**Band gap and effective electron mass for a set of crystals of three elements: calculated values**

Calculations with PBEsol in VASP were carried out for 10 crystals of three elements. The table gives the resulting band gap and effective electron mass.

```
crystal   structure  band gap (eV)  electron mass (mₑ)
Al5B2As7        R3m            0.4               0.102
GePb3Te4        R3m            0.8               0.133
Mg2CdO3        Immm            1.7               0.258
GdInO3         P3m1            1.6               0.267
Li9Sb2As       Immm            0.8               0.379
ZrSnN2         Ima2            1.4               0.425
Ca2RuH6       Fm-3m            2.4               0.660
Si3SnO8       P-4m2            3.6               0.740
Gd2Ti2O7      Fd-3m            2.7               0.868
Cs2MnH6       Fm-3m            2.3               2.840
```

No crystal in the table exceeds the effective electron mass of Cs2MnH6, which is 2.840 mₑ, and none falls below that of Al5B2As7, which is 0.102 mₑ. In general, the band gap is larger where the effective electron mass is larger, with some exceptions. One departure from the trend concerns Li9Sb2As and Mg2CdO3. With an effective electron mass of 0.379 mₑ, Li9Sb2As lies above Mg2CdO3 at 0.258 mₑ, but its band gap, 0.8 eV, is smaller than that of Mg2CdO3, 1.7 eV. The comparison of Cs2MnH6 with Si3SnO8 gives a further counterexample. Here Cs2MnH6 has the larger effective electron mass (2.840 mₑ versus 0.740 mₑ), and its band gap, at 2.3 eV, is nevertheless smaller than the value of 3.6 eV for Si3SnO8.

It is known that PBEsol generally yields band gaps below the measured values.